Below are 11 crystals that contain gallium. Their mean nearest-neighbour distance, maximum zone-centre phonon frequency without LO shift and isotopically pure lattice thermal conductivity at 300 K were computed at the r2SCAN level with the unnamed code.

```
crystal            mean nearest-neighbour distance (Å)  max. phonon at Γ, no LO shift (cm⁻¹)  lattice thermal conductivity at 300 K, single isotopes (W/(m K))
GaIn2Sb3 (I-4m2)                                  2.76                                204.30                                                                12
AlGaBi2 (I-42d)                                   2.75                                287.84                                                                20
AlGa2In2Sb5 (R3m)                                 2.71                                316.67                                                                13
AlGa2InSb4 (Amm2)                                 2.68                                312.90                                                                17
Ga2In3As5 (Imm2)                                  2.52                                251.82                                                                16
Ga5SbAs4 (Imm2)                                   2.47                                263.88                                                                24
Ga5As3P2 (R3m)                                    2.40                                375.92                                                                35
Ga3AsP2 (P-4m2)                                   2.38                                380.48                                                                40
AlGa4As2P3 (R3m)                                  2.38                                448.14                                                                33
Al3Ga3AsP5 (P3m1)                                 2.38                                472.01                                                                48
GaIn3Cd2O8 (R-3m)                                 2.10                                624.59                                                                13
```

The highest maximum zone-centre phonon frequency without LO shift in the table belongs to GaIn3Cd2O8, at 624.59 cm⁻¹. The lowest belongs to GaIn2Sb3, at 204.30 cm⁻¹. A tendency appears when we sort by the mean nearest-neighbour distance. As the mean nearest-neighbour distance becomes larger, the maximum zone-centre phonon frequency without LO shift mostly becomes lower. An exception to the trend: AlGa2In2Sb5 has a larger mean nearest-neighbour distance than Ga5SbAs4 (2.71 Å against 2.47 Å), but a higher maximum zone-centre phonon frequency without LO shift (316.67 cm⁻¹ against 263.88 cm⁻¹). We now average the maximum zone-centre phonon frequency without LO shift over two groups. For the 4 crystals that contain antimony, the mean is 274.44 cm⁻¹. For all others it is 405.83 cm⁻¹.